Values of formation energies for 10 crystals that contain antimony. They were calculated in VASP with PBEsol. The mean atomic mass is given for reference. It follows directly from the formula.

| crystal | structure | mean atomic mass (u) | formation energy (eV/atom) |
|---|---|---|---|
| K2ZrSb2S6 | P-3 | 55 | −0.99 |
| AlGa5Sb3N3 | R3 | 65 | 0.10 |
| Ga3InSb2N6 | P3m1 | 54 | −0.01 |
| Ga3SbAsP | Pmm2 | 73 | −0.23 |
| Ni3Pt3Sb2 | P-4m2 | 126 | −0.17 |
| Ga2Sb5N7 | R3m | 60 | 0.34 |
| Al2Ga2SbAs3 | C2 | 67 | −0.29 |
| Al2GaIn3Sb6 | C2 | 100 | −0.08 |
| Si5GeSb8 | Pm | 85 | 0.38 |
| Al2SbP | Ima2 | 52 | −0.27 |

In this table, formation energy and mean atomic mass show no clear relation.